The volume per atom, band gap and density reported here for 18 crystals that contain barium are calculated values. They were obtained with VASP, using r2SCAN. Unlike the other columns, the mean atomic mass is not obtained from the calculations but from the formula of each crystal.

```
crystal,structure,volume per atom (Å³),mean atomic mass (u),band gap (eV),density (g/cm³)
Ba3CaF8,Pm-3m,18.07,50.34,6.465,4.626
BaWO4,I4_1/a,16.86,64.19,5.139,6.323
Ba2TaInO6,Fm-3m,14.37,66.64,4.757,7.703
Ba2SrHf4PbO12,I4/mmm,14.17,73.77,4.367,8.646
CsBaI3,Cmcm,52.98,130.19,4.149,4.080
BaSrZr2O6,P4/mmm,14.59,50.34,3.787,5.731
BaSrScNbO6,R3,13.63,45.88,3.370,5.590
Ba3SrTi2O8,Amm2,14.93,51.67,2.271,5.747
BaMgSn2O6,P4/mmm,13.37,49.50,2.063,6.150
BaTi3Pb2O9,Cmmm,12.41,55.95,2.036,7.487
Ba4Ge2TeSe4S3,Pm,31.19,88.16,1.878,4.694
BaTiS2O,P4/mmm,19.26,53.06,0.558,4.574
Ba2TiTaO6,P4/mmm,13.33,59.95,0.000,7.465
BaSi2,C2/m,25.96,64.50,0.000,4.125
BaMnSb2,I4/mmm,31.00,108.95,0.000,5.835
Ba2ScTiO6,Fm-3m,13.68,46.35,0.000,5.624
BaSnSO6,F-43m,12.14,42.68,0.000,5.837
BaCaZrNbO6,Amm2,13.90,45.75,0.000,5.466
```

In general, a larger volume per atom is accompanied by a higher mean atomic mass. An exception to this trend is BaTiS2O: its volume per atom is larger than that of Ba2SrHf4PbO12 (19.26 Å³ vs 14.17 Å³), yet its mean atomic mass is lower (53.06 u vs 73.77 u).